Crystals that contain tellurium: minimum direct gap and effective electron mass

The table lists the minimum direct gap and effective electron mass of 10 crystals that contain tellurium, calculated with LDA in CP2K 2026.2. The geometries come from an earlier relaxation with another method, r2SCAN+D3(BJ).

| crystal | structure | minimum direct gap (eV) | electron mass (mₑ) |
|---|---|---|---|
| BiSbTe2Se | Cm | 0.4 | 0.157 |
| MoTeS | R3m | 1.4 | 0.616 |
| Bi2Te3 | R-3m | 0.3 | 0.089 |
| GaTe | C2/m | 0.9 | 0.166 |
| Ga2InTeSe2 | Cm | 0.3 | 0.077 |
| Mo2TeS3 | Cm | 1.3 | 0.715 |
| Al2Ga6TeSe7 | P3m1 | 0.5 | 0.119 |
| Ga2TeSe | P6_3mc | 0.4 | 0.102 |
| In2TeSe | C2/m | 0.6 | 0.150 |
| Ga3In3Te4Se2 | Cm | 0.5 | 0.192 |

Where the effective electron mass is larger, the minimum direct gap tends to be larger as well. The tendency does not hold for BiSbTe2Se against Al2Ga6TeSe7. With an effective electron mass of 0.157 mₑ against 0.119 mₑ, BiSbTe2Se still has a minimum direct gap of 0.4 eV, which is smaller than the 0.5 eV of Al2Ga6TeSe7.